### Formation energy, elastic constant C11 and Debye temperature computed for crystals that contain thorium

Calculations with MACE-MPA-0 in MACE were carried out for 6 crystals that contain thorium, and the resulting formation energy, elastic constant C11 and Debye temperature are tabulated below.

```
crystal,structure,formation energy (eV/atom),C11 (GPa),elastic Debye temperature (K)
ThAl8Fe4,I4/mmm,-0.4012,251.59,484.1
Th2AlH4,I4/mcm,-0.5177,160.95,363.6
Th2AlAu3,P-6m2,-0.6620,184.02,190.9
ThPt2,cubic Laves,-1.0039,208.61,189.0
ThPbBr6,P-31c,-1.6174,19.62,118.4
Th2AsIO2,P4mm,-2.5894,165.56,279.1
```

ThAl8Fe4 has the highest formation energy of the table, -0.4012 eV/atom, and Th2AsIO2 the lowest, -2.5894 eV/atom. A tendency is seen for the formation energy to be higher in crystals whose Debye temperature is higher. This does not hold for Th2AsIO2 and ThPt2. The Debye temperature of Th2AsIO2 is higher, 279.1 K against 189.0 K, while its formation energy is lower, -2.5894 eV/atom against -1.0039 eV/atom.